# Calculated values: elastic constant C12, transverse speed of sound, density and Young's modulus of crystals that contain selenium

Calculation setup: MACE-MPA-0, code MACE 0.3.16. The table gives elastic constant C12, transverse speed of sound, density and Young's modulus for 11 crystals that contain selenium.

\begin{tabular}{lrrrrr}
\hline
crystal & structure & C12 (GPa) & transverse speed of sound (km/s) & density (g/cm³) & Young's modulus (GPa) \\
\hline
HgSe & zinc blende & 35 & 1.335 & 7.46 & 36 \\
GeSe & R3m & 25 & 1.671 & 5.35 & 38 \\
Li2HgSiSe4 & I-42m & 29 & 1.785 & 4.69 & 39 \\
Mg2HgSeS2 & P3m1 & 39 & 1.852 & 4.21 & 40 \\
Sn4Se3S & Pm-3m & 19 & 1.876 & 5.70 & 53 \\
V2ZnSe4 & spinel & 56 & 1.973 & 5.33 & 56 \\
Ba4TeSe3 & Pm-3m & 14 & 2.091 & 4.87 & 53 \\
Cd6SeS5 & P-3m1 & 48 & 2.234 & 5.93 & 78 \\
NiSnSe & P2\_13 & 63 & 2.245 & 7.51 & 99 \\
AlSe & rock salt & 20 & 2.460 & 4.33 & 68 \\
Li6SeC & P-6m2 & 49 & 2.951 & 2.12 & 48 \\
\hline
\end{tabular}

Transverse speed of sound ranges from 1.335 km/s for HgSe to 2.951 km/s for Li6SeC. There is a positive tendency between transverse speed of sound and Young's modulus. Where the transverse speed of sound is higher, the Young's modulus is mostly higher too. Compare Li6SeC with V2ZnSe4: transverse speed of sound 2.951 km/s against 1.973 km/s, so Li6SeC has the higher transverse speed of sound. Its Young's modulus, 48 GPa, is still lower than the 56 GPa of V2ZnSe4. The 3 crystals that contain mercury have a mean transverse speed of sound of 1.657 km/s, the rest a mean of 2.188 km/s.